Films with (11-20) faces that contain nitrogen: calculated minimum direct gap, electron affinity and surface energy

The table lists 10 films with (11-20) faces that contain nitrogen with their minimum direct gap, electron affinity and surface energy, calculated with PBE in VASP.

```
crystal           crystal structure   film  minimum direct gap (eV)  electron affinity (eV)  surface energy (J/m²)
BN(11-20)                  wurtzite  8.9 Å                      4.2                   2.806                    2.2
GaAlN2(11-20)                   R3m  6.3 Å                      2.1                   3.802                    1.9
GaInN2(11-20)                  P3m1  5.1 Å                      0.6                   4.708                    1.3
GaBPN(11-20)                    R3m  8.0 Å                      0.9                   4.330                    1.2
NaGeN(11-20)                 P6_3mc  7.8 Å                      0.8                   2.241                    0.7
GaInAsN(11-20)                  R3m  5.7 Å                      0.6                   4.700                    0.6
In5As2P2N(11-20)                R3m  6.2 Å                      0.7                   4.399                    0.5
Ga2PN(11-20)                    R3m  3.6 Å                      2.5                   3.416                    0.3
AlGaPN(11-20)                  P3m1  3.5 Å                      2.4                   3.137                    0.3
In3SbAsN(11-20)                P3m1  4.2 Å                      1.3                   3.867                    0.1
```

A larger minimum direct gap tends to go with a smaller electron affinity in this table. GaAlN2(11-20) and NaGeN(11-20) go against this tendency: GaAlN2(11-20) has the larger minimum direct gap (2.1 eV against 0.8 eV), yet its electron affinity, 3.802 eV, is larger than that of NaGeN(11-20), 2.241 eV.